The following table collects the calculated change in volume per atom and substitution energy of 10 point defects in crystals that contain mercury. The calculations were carried out in the unnamed plane-wave code at the r2SCAN level.

```
crystal       crystal structure                                                               defect  change in volume (%)  substitution energy (eV)
HgTe                     P3_221                                           Se-doped, cell of 24 atoms                -0.991                    -0.130
MgHgTeSe                    R3m                                            P-doped, cell of 28 atoms                -1.260                     1.994
Cd2Hg2Te3Se                 R3m                                           Al-doped, cell of 32 atoms                -0.350                    -0.424
Mg4ZnHgSe2S4                 Cm                                           Bi-doped, cell of 24 atoms                 4.164                     3.717
CdHg4Te5                  I-4m2                                           Cu-doped, cell of 30 atoms                -2.592                     0.527
Zn3HgS4                   P-4m2  Cu-doped, +1.2% biaxial strain in the (001) plane, cell of 32 atoms                -1.963                     0.259
Mg2Zn2HgSe5               I-4m2                                            P-doped, cell of 50 atoms                -0.284                     3.173
ZnHgSn2Sb4                  I-4                                           Al-doped, cell of 32 atoms                -1.594                    -0.221
CdHg2Te3                     C2                                           Mg-doped, cell of 24 atoms                -2.061                    -1.387
HgS                 zinc blende                                            N-doped, cell of 32 atoms                -2.887                     3.681
```

Of all crystals listed, Bi-doped Mg4ZnHgSe2S4 has the largest change in volume per atom (4.164 %) and N-doped HgS the smallest (-2.887 %). For the crystals in the table, the substitution energy does not follow the change in volume per atom in any evident way. The mean change in volume per atom is 0.873 % over the 3 crystals that contain magnesium and -1.777 % over the remaining ones. All defects considered are neutral. Their energies are given for exchange of atoms with the pure elements.